**Crystals that contain titanium, calculated volume per atom and density**

For 11 crystals that contain titanium, the volume per atom and density were calculated with SevenNet-l3i5 in SevenNet 0.13.0 and are given in the table. No calculation lies behind the mean atomic mass. The formula fixes it.

```json
[
  {"crystal": "TiIrSi", "structure": "Pnma", "mean atomic mass (u)": 89.4, "volume per atom (Å³)": 14.691, "density (g/cm³)": 10.10},
  {"crystal": "ZrTi2", "structure": "P-6m2", "mean atomic mass (u)": 62.3, "volume per atom (Å³)": 19.375, "density (g/cm³)": 5.34},
  {"crystal": "BaTiS3", "structure": "P4mm", "mean atomic mass (u)": 56.3, "volume per atom (Å³)": 22.732, "density (g/cm³)": 4.11},
  {"crystal": "TiVSi2Ge2", "structure": "F222", "mean atomic mass (u)": 50.0, "volume per atom (Å³)": 14.265, "density (g/cm³)": 5.82},
  {"crystal": "TiSnO4", "structure": "Pmn2_1", "mean atomic mass (u)": 38.4, "volume per atom (Å³)": 11.657, "density (g/cm³)": 5.47},
  {"crystal": "TiSi", "structure": "CsCl type", "mean atomic mass (u)": 38.0, "volume per atom (Å³)": 14.852, "density (g/cm³)": 4.25},
  {"crystal": "SrTiO3", "structure": "R3m", "mean atomic mass (u)": 36.7, "volume per atom (Å³)": 12.370, "density (g/cm³)": 4.93},
  {"crystal": "TiVSi4", "structure": "Amm2", "mean atomic mass (u)": 35.2, "volume per atom (Å³)": 13.822, "density (g/cm³)": 4.23},
  {"crystal": "ZrTi2NbO8", "structure": "C222", "mean atomic mass (u)": 34.0, "volume per atom (Å³)": 13.062, "density (g/cm³)": 4.32},
  {"crystal": "Ti2SiC", "structure": "R-3m", "mean atomic mass (u)": 34.0, "volume per atom (Å³)": 12.977, "density (g/cm³)": 4.35},
  {"crystal": "Li4Ti2SiGeO10", "structure": "P-4m2", "mean atomic mass (u)": 21.3, "volume per atom (Å³)": 10.835, "density (g/cm³)": 3.27}
]
```

Mean atomic mass and volume per atom tend to rise together in this table. TiSnO4 goes against this: its mean atomic mass is higher than that of TiVSi4 (38.4 u against 35.2 u), yet its volume per atom is smaller (11.657 Å³ against 13.822 Å³).

For the 4 crystals that contain oxygen, the mean volume per atom is 11.981 Å³, against 16.102 Å³ for the others. Of all entries, BaTiS3 has the largest volume per atom, at 22.732 Å³, and Li4Ti2SiGeO10 the smallest, at 10.835 Å³.